Calculated maximum zone-centre phonon frequency without LO shift and lattice parameter a for crystals of space group P3m1 that contain germanium

The following table gives calculated maximum zone-centre phonon frequency without LO shift and lattice parameter a for 13 crystals of space group P3m1 that contain germanium. The calculations used GFN1-xTB and were carried out with tblite 0.8.0.

```
crystal    max. phonon at Γ, no LO shift (cm⁻¹)  a (Å)
Ge13Sn3                                   248.1   4.17
SiGe4Sn3                                  286.3   4.24
SiGe5                                     317.4   4.08
Si4Ge7Sn                                  366.0   4.07
Si7Ge2Sn7                                 449.5   4.19
Ge11C                                     522.2   4.00
Ge2Sn9C                                   544.1   4.37
GeSiC2                                    713.5   3.21
Si5Ge5C2                                  715.0   3.82
TiGe3C4                                   738.6   3.25
Si3Ge3SnC                                 767.6   3.90
Si7GeSnC7                                 855.1   3.26
Si5Ge3C4                                  905.0   3.53
```

Values of the maximum zone-centre phonon frequency without LO shift lie between 248.1 cm⁻¹, for Ge13Sn3, and 905.0 cm⁻¹, for Si5Ge3C4. Across the table, the lattice parameter a mostly falls as the maximum zone-centre phonon frequency without LO shift rises, though not in every case.

One case that departs from this is Ge2Sn9C, whose maximum zone-centre phonon frequency without LO shift of 544.1 cm⁻¹ exceeds the 317.4 cm⁻¹ of SiGe5, while its lattice parameter a of 4.37 Å is larger than the 4.08 Å of SiGe5. For the 8 crystals that contain carbon, the maximum zone-centre phonon frequency without LO shift averages 720.1 cm⁻¹. The other crystals average 333.5 cm⁻¹.